The following table covers 7 crystals of space group P3m1 that contain sulfur and gives their band gap, volume per atom and formation energy as calculated with PBEsol in VASP 6.6.1.

```
crystal,band gap (eV),volume per atom (Å³),formation energy (eV/atom)
ZnHg2Te2S,0.00,29.14,-0.246
SnPbSeS,0.00,26.83,-0.429
Cd5HgSe3S3,0.29,26.60,-0.516
Zn3HgTe2SeS,0.00,25.83,-0.391
CaZn2SeS2,1.57,23.60,-1.047
CdSnPbS3,0.34,23.01,-0.502
Li4SO3,0.00,9.86,-1.277
```

ZnHg2Te2S has the highest formation energy in the table, at -0.246 eV/atom, and Li4SO3 the lowest, at -1.277 eV/atom. The formation energy and the volume per atom mostly increase together across the table.

The trend fails for Zn3HgTe2SeS against SnPbSeS: Zn3HgTe2SeS leads in formation energy (-0.391 eV/atom against -0.429 eV/atom), but its volume per atom is smaller (25.83 Å³ against 26.83 Å³). Crystals that contain mercury, 3 in all, average -0.384 eV/atom in formation energy, against -0.814 eV/atom for the remainder.

As a rule, PBEsol underestimates band gaps relative to measurement. Some of these crystals exist only on paper, and calculations of this kind do not show whether all of them can be made.